All values below are calculated results, not measurements: distance to the site's neighbours, substitution energy and change in volume per atom of 10 point defects in crystals that contain gallium, obtained with PBEsol using VASP 6.6.1.

```
crystal     crystal structure                      defect  mean distance to neighbours (Å)  substitution energy (eV)  change in volume (%)
AlGa2SbAs2               P3m1  Si-doped, cell of 24 atoms                           2.4104                       1.3                -0.587
Al2Ga3InN6               P3m1  Hg-doped, cell of 48 atoms                           2.2035                       4.7                 1.509
GaNi6Si                P4/mmm  Co-doped, cell of 32 atoms                           2.4978                       0.4                 0.043
Ga2InN3                P6_3mc  Sn-doped, cell of 36 atoms                           2.1138                       1.9                 2.448
AlGa2As2P               I-4m2  Si-doped, cell of 30 atoms                           2.3799                       1.7                -0.317
Ga3SbAsP                 P3m1  Sn-doped, cell of 24 atoms                           2.5764                       0.4                -0.352
GaInSbP                  P3m1  Si-doped, cell of 32 atoms                           2.4938                       1.0                -0.036
Ga4GeO8                  C2/m  Al-doped, cell of 26 atoms                           1.9293                      -2.9                -1.387
Al2GaInSb4               P222  Ti-doped, cell of 32 atoms                           2.8645                       0.1                 0.132
Ga2O3                    R-3c  Mg-doped, cell of 40 atoms                           2.0661                       0.4                 0.491
```

Substitution energy and distance to the site's neighbours show no clear relation in this table. 4 of the crystals contain antimony. Their mean distance to the site's neighbours is 2.5863 Å, compared with 2.1984 Å for the rest.